Calculated values of density of states near the Fermi level and c-axis product of resistivity and mean free path for a set of crystals of space group P-3m1

This table collects 17 crystals of space group P-3m1. Their density of states near the Fermi level and c-axis product of resistivity and mean free path were calculated with the unnamed code at the r2SCAN level.

\begin{tabular}{lrr}
\hline
crystal & DOS within 0.2 eV of the Fermi level (states/eV per atom) & c-axis product of resistivity and mean free path (×10⁻¹⁶ Ω m²) \\
\hline
Y3Mg2Al & 0.87 & 18.358 \\
TaW2 & 0.43 & 9.091 \\
Al3Ni2 & 0.24 & 20.887 \\
Al2Ni & 0.36 & 8.886 \\
Nb3C2 & 0.52 & 18.580 \\
LaAl2As2 & 0.58 & 17.590 \\
TiAgS2 & 0.65 & 57.819 \\
AlCo2Si2 & 0.28 & 20.763 \\
Ti2NbC3 & 0.26 & 11.588 \\
KTiS2 & 0.73 & 216.085 \\
WMo2 & 0.49 & 7.093 \\
Ga3Ni2 & 0.25 & 18.196 \\
In3Ni2 & 0.33 & 19.783 \\
Pd3Si2 & 0.46 & 8.673 \\
Zr2NbN3 & 0.35 & 8.677 \\
Y3Mg2In & 0.81 & 21.403 \\
In3Ag2 & 0.37 & 10.045 \\
\hline
\end{tabular}

For these crystals, density of states near the Fermi level and c-axis product of resistivity and mean free path vary largely independently of each other. If you split the table, the 3 crystals that contain titanium come to a mean c-axis product of resistivity and mean free path of 95.164 ×10⁻¹⁶ Ω m², compared with 14.859 ×10⁻¹⁶ Ω m² for the rest.